The table holds 9 crystals of the CsCl type that contain antimony. It lists their density and lattice parameter a. VASP 6.6.1 was used to compute these with PBE. The column for mean atomic mass needs no calculation. It follows directly from the formula.

```
crystal,mean atomic mass (u),density (g/cm³),a (Å)
GaSb,95.74,6.8,3.611
NiSb,90.23,8.6,3.263
MnSb,88.35,7.7,3.363
YSb,105.33,6.3,3.805
SbBr,100.83,6.3,3.766
InSb,118.29,7.1,3.804
SbI,124.33,6.8,3.937
SbP,76.37,6.1,3.467
SbS,76.91,6.1,3.476
```

- The lattice parameter a ranges from 3.263 Å to 3.937 Å. The low end is NiSb. The high end is SbI.
- Crystals with a larger lattice parameter a mostly have a higher mean atomic mass as well. This is a tendency, not a strict rule.
- SbP and NiSb go against this tendency. SbP has the larger lattice parameter a, 3.467 Å against 3.263 Å. Yet its mean atomic mass is lower, 76.37 u against 90.23 u.